I calculated the Young's modulus, volume per atom, maximum zone-centre phonon frequency without LO shift and elastic constant C12 of 13 crystals of four elements with PET-OMat-S. The program used was UPET 0.3.1. The results are collected in the table.

```
crystal,Young's modulus (GPa),volume per atom (Å³),"max. phonon at Γ, no LO shift (cm⁻¹)",C12 (GPa)
Hg8Te3SeS4 (P3m1),34.27,31.1,230.10,33.2
Mg4TeSeS2 (P-4m2),38.85,26.6,355.37,26.7
Mg2Zn2TeS3 (P3m1),56.57,24.0,370.42,35.5
Li2Cu2MoS4 (I-42m),59.72,18.3,480.30,32.1
Ga3InBSb5 (R3m),63.05,28.8,516.31,30.1
MgCd2Se2S (P3m1),83.32,21.8,260.83,41.7
Al4In3As4P3 (R3m),87.25,24.7,429.68,40.2
Li2TaCo3O8 (R-3m),162.07,9.9,702.62,92.2
Al4CoNiPt2 (P4/mmm),166.40,13.4,427.00,110.6
Sc3Al3Ga2Pt (P-62m),167.95,17.9,355.81,47.2
Sc2AlFeO6 (R-3),217.16,10.7,663.03,149.6
Sr2ZrVO6 (P4/mmm),235.49,13.2,802.68,79.9
Ta2W4CN5 (P3m1),544.67,10.5,680.91,261.2
```

Crystals with a higher elastic constant C12 tend to have a higher Young's modulus as well. This is a general trend and not a strict rule. Comparing Hg8Te3SeS4 and Ga3InBSb5 shows an exception. The elastic constant C12 is higher for Hg8Te3SeS4 (33.2 GPa) than for Ga3InBSb5 (30.1 GPa). The Young's modulus, however, is lower for Hg8Te3SeS4 (34.27 GPa) than for Ga3InBSb5 (63.05 GPa). The tendency also fails for Li2TaCo3O8 and Sc3Al3Ga2Pt. Li2TaCo3O8 has an elastic constant C12 of 92.2 GPa, while Sc3Al3Ga2Pt has 47.2 GPa. So Li2TaCo3O8 has the higher elastic constant C12. Its Young's modulus is lower, though, with 162.07 GPa against 167.95 GPa for Sc3Al3Ga2Pt. I split the table into two groups. The 5 crystals that contain sulfur have a mean Young's modulus of 54.55 GPa. For the rest, the mean is 205.50 GPa.